Results for films that contain copper: band gap and maximum atomic spin moment

The following table holds results for 8 films that contain copper, namely their band gap and maximum atomic spin moment. These were computed with r2SCAN in VASP 6.6.1.

| crystal | crystal structure | film | band gap (eV) | max. spin moment of an atom (μB) |
|---|---|---|---|---|
| Na2CuF4(010) | P2_1/c | 4.6 Å | 2.4 | 0.735 |
| Zn2CuAs2O8(001) | P-1 | 6.3 Å | 1.6 | 0.663 |
| Rb2CuBr2Cl2(001) | Cmce | 3.6 Å | 1.2 | 0.509 |
| Nb2Cu3O8(001) | P-1 | 17.3 Å | 0.7 | 0.658 |
| MgCuO3(0001) | R-3 | 9.1 Å | 0.5 | 0.829 |
| CoCuSn4(101) | P4/mmm | 3.6 Å | 0.0 | 1.828 |
| CrCuS2(11-20) | R3m | 5.2 Å | 0.0 | 3.319 |
| CoCuSn2(10-10) | P-3m1 | 3.4 Å | 0.0 | 1.886 |

Of the crystals in the table, CrCuS2(11-20) has the largest maximum atomic spin moment, at 3.319 μB, and Rb2CuBr2Cl2(001) has the smallest, at 0.509 μB. The band gap mostly runs against the maximum atomic spin moment, so that a larger maximum atomic spin moment tends to come with a smaller band gap. One exception is Na2CuF4(010) compared with Rb2CuBr2Cl2(001): its maximum atomic spin moment is larger, 0.735 μB against 0.509 μB, but its band gap of 2.4 eV is larger than the 1.2 eV of Rb2CuBr2Cl2(001). Taken together, the 3 crystals in the table that contain oxygen have a mean maximum atomic spin moment of 0.717 μB. For the other crystals, the mean is 1.655 μB.